### Table of density of states near the Fermi level, substitution energy, change in volume per atom and distance to the site's neighbours for zinc-doped crystals that contain gallium

The table lists the density of states near the Fermi level, substitution energy, change in volume per atom and distance to the site's neighbours of 15 zinc-doped crystals that contain gallium, as calculated with PBEsol in VASP.

```
crystal    crystal structure                      defect  DOS within 0.4 eV of the Fermi level (states/eV per atom)  substitution energy (eV)  change in volume (%)  mean distance to neighbours (Å)
Zr2Ga                 I4/mcm  Zn-doped, cell of 24 atoms                                                      1.034                       1.1                  -0.2                             2.82
Hf2GaSb3               P-4m2  Zn-doped, cell of 24 atoms                                                      0.392                       0.4                  -0.1                             2.85
GaB5As3P3               P3m1  Zn-doped, cell of 36 atoms                                                      0.060                       0.5                   2.8                             2.26
Cr3Ga                  Pm-3n  Zn-doped, cell of 32 atoms                                                      0.656                       0.9                  -0.1                             2.53
GaIn2Sb3                P3m1  Zn-doped, cell of 24 atoms                                                      0.151                       0.2                  -2.3                             2.61
Nb3Ga                  Pm-3n  Zn-doped, cell of 32 atoms                                                      1.245                       0.9                  -0.1                             2.86
Al2GaBSb4               P3m1  Zn-doped, cell of 32 atoms                                                      0.113                       0.2                  -0.9                             2.56
Be4GaRe                F-43m  Zn-doped, cell of 24 atoms                                                      0.470                       0.3                  -0.2                             2.59
Al7Ga                   Cmmm  Zn-doped, cell of 32 atoms                                                      0.400                       0.1                  -0.4                             2.83
GaW3                   Pm-3n  Zn-doped, cell of 32 atoms                                                      0.365                       0.5                  -0.1                             2.76
Nb6AlGa                 Pm-3  Zn-doped, cell of 32 atoms                                                      1.237                       0.9                  -0.1                             2.87
Li2GaIr                F-43m  Zn-doped, cell of 32 atoms                                                      0.281                       0.9                   0.1                             2.57
Al2GaCo2                P3m1  Zn-doped, cell of 30 atoms                                                      0.741                       1.0                   0.0                             2.40
Ga4PN3                  P3m1  Zn-doped, cell of 32 atoms                                                      0.055                       0.0                  -0.5                             2.04
Mg4GaBi                 R-3m  Zn-doped, cell of 24 atoms                                                      0.178                       0.4                  -1.2                             3.05
```

- Zn-doped Zr2Ga has the highest substitution energy of the table, 1.1 eV, and Zn-doped Ga4PN3 the lowest, 0.0 eV.
- The substitution energy mostly increases along with the density of states near the Fermi level.
- Zn-doped Al7Ga does not follow this tendency. Compared with Zn-doped GaB5As3P3, it has the higher density of states near the Fermi level (0.400 states/eV per atom against 0.060 states/eV per atom), but the lower substitution energy (0.1 eV against 0.5 eV).
- The 3 crystals that contain antimony have a mean substitution energy of 0.3 eV, the others one of 0.6 eV.

Only neutral defects are considered, and the pure elements serve as the source and sink of the exchanged atoms.